### Electron affinity, band gap and mean nearest-neighbour distance across films that contain gallium

For 11 films that contain gallium, the electron affinity, band gap and mean nearest-neighbour distance given here were computed with PBE, using VASP 6.6.1.

| crystal | crystal structure | film | electron affinity (eV) | band gap (eV) | mean nearest-neighbour distance (Å) |
|---|---|---|---|---|---|
| ScGaN2(11-20) | P3m1 | 10.2 Å | 2.5 | 1.86 | 1.97 |
| Ga2InN3(010) | Cm | 15.0 Å | 4.5 | 0.71 | 1.98 |
| Sc2GaN3(10-10) | P-3m1 | 10.9 Å | 3.3 | 1.06 | 2.07 |
| Ga3AsP2(110) | – | 12 Å, As at the surface | 4.0 | 1.08 | 2.38 |
| AlGaSbP(11-20) | R3m | 4.1 Å | 3.7 | 1.66 | 2.40 |
| Ga2SbP(100) | Pmn2_1 | 6.2 Å | 4.5 | 0.66 | 2.44 |
| Ga2SbAs(11-20) | R3m | 4.2 Å | 3.8 | 1.19 | 2.50 |
| Al3Ga2Sb3As2(010) | Cm | 6.4 Å | 4.8 | 0.20 | 2.56 |
| Ga5Sb4As(100) | I-4m2 | 4.3 Å | 4.1 | 0.69 | 2.59 |
| AlGa4Sb5(100) | Imm2 | 4.4 Å | 3.9 | 1.01 | 2.64 |
| Al2GaIn2Sb5(100) | Imm2 | 6.8 Å | 4.5 | 0.28 | 2.73 |

As a rule, though with exceptions, a crystal whose band gap is larger has a smaller electron affinity. Among the crystals that break the pattern are Ga2SbAs(11-20) and Sc2GaN3(10-10), where a larger band gap for Ga2SbAs(11-20) (1.19 eV against 1.06 eV) goes with a larger electron affinity (3.8 eV against 3.3 eV). At 4.8 eV, the electron affinity of Al3Ga2Sb3As2(010) is the largest listed, whereas that of ScGaN2(11-20), at 2.5 eV, is the smallest.